The table below holds the electron affinity, band gap and surface energy of 17 films with (10-10) faces, obtained from PBE calculations performed in Quantum ESPRESSO.

```
crystal            crystal structure    film  electron affinity (eV)  band gap (eV)  surface energy (J/m²)
LuF3(10-10)                    P-3m1   6.7 Å                     2.0           6.94                  0.273
Cd6Te5Se(10-10)                 P31m  13.9 Å                     4.2           1.21                  0.173
ScInO3(10-10)               P6_3/mmc   6.0 Å                     4.6           1.49                  0.942
GaN(10-10)                  wurtzite  11.2 Å                     4.2           1.47                  1.556
InAs(10-10)                 wurtzite   7.5 Å                     4.1           0.78                  0.370
GaP(10-10)                  wurtzite   6.7 Å                     3.8           1.57                  0.620
ZnSe(10-10)                 wurtzite   7.0 Å                     3.9           1.82                  0.269
V2Tl4O7(10-10)                 P-3m1   5.3 Å                     3.2           2.60                  0.183
CdSn2Te3(10-10)                P-3m1  11.6 Å                     4.4           0.32                  0.258
CsTlI2(10-10)                  P-3m1   9.0 Å                     2.5           3.02                  0.083
Zn3Se2S(10-10)                P6_3mc   3.4 Å                     3.4           2.28                  0.223
NaInO2(10-10)                   R-3m   5.7 Å                     5.0           0.72                  1.423
ScAl3O6(10-10)                 P-3m1   8.2 Å                     3.1           3.14                  1.060
AlGa2In3N6(10-10)               P31m   5.1 Å                     4.6           0.59                  1.298
InSb(10-10)                 wurtzite   4.0 Å                     3.7           1.10                  0.271
ScAl2Ga3N6(10-10)               P31m   4.9 Å                     4.0           1.68                  1.934
Sc2GaN3(10-10)                 P-3m1  10.9 Å                     3.3           1.07                  2.560
```

NaInO2(10-10) has the largest electron affinity in the table at 5.0 eV, while LuF3(10-10) has the smallest at 2.0 eV. Crystals with a larger electron affinity tend to have a smaller band gap. Compared with Sc2GaN3(10-10), ScAl2Ga3N6(10-10) has a larger electron affinity, 4.0 eV against 3.3 eV, and nevertheless a larger band gap, 1.68 eV against 1.07 eV. The mean electron affinity is 4.4 eV among the 5 crystals that contain indium and 3.5 eV among the others.